# Table of mean nearest-neighbour distance, minimum optical phonon frequency, bulk modulus and shear modulus for crystals of three elements

The table lists mean nearest-neighbour distance, minimum optical phonon frequency, bulk modulus and shear modulus for 17 crystals of three elements. All values were calculated at the SevenNet-0 level with SevenNet.

\begin{tabular}{lrrrr}
\hline
crystal & mean nearest-neighbour distance (Å) & min. optical phonon at Γ (cm⁻¹) & bulk modulus (GPa) & shear modulus (GPa) \\
\hline
Zr2GeO6 (P-3m1) & 2.09 & -167 & 202.88 & 77.4 \\
Ti3SiSe8 (C2/m) & 2.49 & -105 & 39.35 & 28.1 \\
WMoO6 (P2\_1/m) & 1.85 & -103 & 155.67 & 79.5 \\
MgHf2Nb (Pmm2) & 2.99 & 32 & 90.77 & 17.7 \\
ZrTaSi4 (Pmma) & 2.56 & 39 & 155.14 & 52.0 \\
TaNbP2 (Pmm2) & 2.54 & 63 & 193.13 & 70.4 \\
Ta2NbGe6 (C222) & 2.68 & 72 & 154.85 & 57.9 \\
Ru3PbO8 (Cmmm) & 1.99 & 76 & 181.98 & 56.5 \\
Ta2VN3 (Amm2) & 2.18 & 83 & 317.43 & 130.1 \\
YCo4Ni (P-6m2) & 2.51 & 85 & 147.62 & 50.7 \\
NbWSi4 (Cmmm) & 2.66 & 91 & 206.71 & 61.5 \\
KVS2 (R3m) & 2.62 & 101 & 50.94 & 22.4 \\
MnCoAs2 (Pmn2\_1) & 2.35 & 101 & 120.93 & 49.8 \\
Ti2Al3Cu (Cm) & 2.65 & 104 & 109.76 & 26.7 \\
TiGa3N4 (Pm-3m) & 2.14 & 115 & 216.82 & 110.1 \\
Co3NiC2 (Pm) & 1.89 & 130 & 271.03 & 57.0 \\
TiMoC (R3m) & 2.11 & 205 & 172.63 & 82.0 \\
\hline
\end{tabular}

Crystals with a higher bulk modulus mostly have a higher shear modulus as well. Compare Co3NiC2 (bulk modulus 271.03 GPa, shear modulus 57.0 GPa) with TiMoC (bulk modulus 172.63 GPa, shear modulus 82.0 GPa). Here the crystal with the higher bulk modulus has the lower shear modulus. A negative frequency in the table below is an imaginary one. Its presence tells us the structure cannot stay in this form.